### A table of maximum atomic spin moments for crystals that contain oxygen

For this exercise we took 10 crystals that contain oxygen and calculated their maximum atomic spin moments with PBE, using Quantum ESPRESSO. The results are in the table. We did not relax the structures in this step. They had already been relaxed with PBEsol. The mean atomic mass in the table was not a result of the calculations. It followed directly from the chemical formula.

```
crystal               mean atomic mass (u)  max. spin moment of an atom (μB)
Fe2SbO5 (I4_1/amd)                    39.2                              3.52
Fe3O4 (Fd-3m)                         33.1                              3.37
TiNb2VO8 (C222)                       34.4                              1.58
NbVO4 (Pc)                            34.6                              1.30
BaRu2PbO6 (P4_2/mcm)                  64.3                              0.83
TiVO4 (P2_1)                          27.1                              0.75
YTiAl2O6 (I-42m)                      28.7                              0.72
Sr2NbRuO6 (I4/m)                      46.5                              0.58
Hf2TiTaO8 (P2)                        59.5                              0.51
Sr4MgTi3O10 (I4/mmm)                  37.7                              0.38
```

The maximum atomic spin moment was largest for Fe2SbO5 at 3.52 μB and smallest for Sr4MgTi3O10 at 0.38 μB. We also compared the maximum atomic spin moment with the mean atomic mass, but in this table the two showed no clear relation. We split the table into two groups. The 5 crystals that contain titanium had a mean maximum atomic spin moment of 0.79 μB, and the rest had a mean of 1.92 μB. Whether all of these crystals can be made was not something these calculations revealed. Some of them are found only on paper.